Crystals of space group R-3: minimum optical phonon frequency and elastic constant C12

The data cover 20 crystals of space group R-3. For each one the table gives the minimum optical phonon frequency and elastic constant C12. We calculated them with SevenNet-0, using SevenNet 0.13.0.

| crystal | min. optical phonon at Γ (cm⁻¹) | C12 (GPa) |
|---|---|---|
| BePdF6 | -149.7 | 10.30 |
| SnPb6Te7 | 37.4 | 19.10 |
| La3Au4 | 34.8 | 60.04 |
| AlInSe3 | 35.1 | 67.81 |
| Li2NbVO6 | -218.9 | 71.38 |
| NbGa10Mo | 40.3 | 75.16 |
| LaTaSn2O6 | -53.8 | 93.98 |
| La3AlO6 | 78.0 | 97.18 |
| La2HfPbO6 | 74.4 | 100.06 |
| La2ZrPbO6 | 72.3 | 101.17 |
| La2YAlO6 | 90.7 | 104.49 |
| TaPb2BiO6 | -40.4 | 108.94 |
| CuSbC2O6 | 69.2 | 115.83 |
| Sr2TaBiO6 | 56.4 | 116.78 |
| LaCuC2O6 | -29.0 | 135.93 |
| AlInO3 | 129.6 | 138.27 |
| YAlO3 | 168.0 | 139.75 |
| LuGaO3 | 112.7 | 155.07 |
| SiSn3O8 | 74.8 | 166.70 |
| Ir3RuO8 | 103.3 | 211.39 |

The minimum optical phonon frequency is highest for YAlO3 and lowest for Li2NbVO6. The values are 168.0 cm⁻¹ and -218.9 cm⁻¹. Sorting by elastic constant C12 roughly sorts by minimum optical phonon frequency too. Crystals with a higher elastic constant C12 mostly have a higher minimum optical phonon frequency. Compare LaCuC2O6 and La3AlO6. LaCuC2O6 has the higher elastic constant C12, 135.93 GPa against 97.18 GPa. But its minimum optical phonon frequency is lower, -29.0 cm⁻¹ against 78.0 cm⁻¹. In the phonon table, imaginary frequencies have a minus sign. Any structure with such a frequency is not stable in this form. The calculations cannot tell whether each crystal can be made. Some of them are known only from calculations.